**Screening of films with (10-10) faces by ionisation energy, band gap and electron affinity**

We ran LDA calculations in CP2K for 10 films with (10-10) faces. The table gives the resulting ionisation energy, band gap and electron affinity for each of them. Before these calculations, all structures had been relaxed with PBEsol.

```
crystal         crystal structure                    film  ionisation energy (eV)  band gap (eV)  electron affinity (eV)
KTlCl2(10-10)               P-3m1                   7.5 Å                    6.34            3.5                     2.8
AlN(10-10)               wurtzite                   8.1 Å                    5.89            2.7                     3.2
SnC(10-10)               wurtzite         6.1 Å, H-capped                    4.62            2.5                     2.1
Ga2BN3(10-10)                   –   8 Å, B at the surface                    6.37            2.2                     4.2
AlAs(10-10)              wurtzite                  17.4 Å                    5.40            1.5                     3.9
Zn2SeS(10-10)              P6_3mc                  13.4 Å                    5.58            1.5                     4.1
GaSb(10-10)              wurtzite                   3.7 Å                    5.09            1.2                     3.9
ScGaN2(10-10)                R-3m                   3.6 Å                    4.79            0.9                     3.9
VAlC2(10-10)               P6_3mc                   5.7 Å                    5.45            0.4                     5.1
Ga2InN3(10-10)                  –  8 Å, In at the surface                    5.14            0.3                     4.8
```

The largest electron affinity belongs to VAlC2(10-10) and the smallest electron affinity to SnC(10-10), with 5.1 eV and 2.1 eV respectively. As a rule, though not without exceptions, a crystal with a larger band gap in this table has a smaller electron affinity. Not every crystal fits, though. Ga2BN3(10-10) has a band gap of 2.2 eV against 1.2 eV for GaSb(10-10), but its electron affinity, at 4.2 eV, is larger than the 3.9 eV of GaSb(10-10).